We report the ionisation energy, band gap, electron affinity and mean nearest-neighbour distance of 9 single layers. All values were computed with PBE in VASP.

\begin{tabular}{lrrrr}
\hline
crystal & ionisation energy (eV) & band gap (eV) & electron affinity (eV) & mean nearest-neighbour distance (Å) \\
\hline
InCl & 5.24 & 2.79 & 2.5 & 2.8517 \\
CaI2 & 6.74 & 3.92 & 2.8 & 3.1629 \\
YCl3 & 8.38 & 5.12 & 3.3 & 2.6562 \\
Si5C3 & 4.84 & 1.28 & 3.6 & 1.8615 \\
MgZnCd2Cl8 & 7.96 & 4.09 & 3.9 & 2.5475 \\
HfIN & 5.05 & 0.99 & 4.1 & 2.4502 \\
Ge2BrN & 4.85 & 0.73 & 4.1 & 2.1591 \\
TiS3 & 5.36 & 0.29 & 5.1 & 2.2541 \\
MnPtS4 & 6.17 & 0.69 & 5.5 & 2.3610 \\
\hline
\end{tabular}

YCl3 has the highest ionisation energy in the table, at 8.38 eV. Si5C3 has the lowest, at 4.84 eV. In most cases, the crystals with a higher ionisation energy also have a larger mean nearest-neighbour distance.

YCl3 and CaI2 form an exception. YCl3 leads in ionisation energy, with 8.38 eV against 6.74 eV. Its mean nearest-neighbour distance is smaller nonetheless, with 2.6562 Å against 3.1629 Å. For the 3 crystals that contain chlorine, the ionisation energy averages 7.19 eV. For the others, it averages 5.50 eV.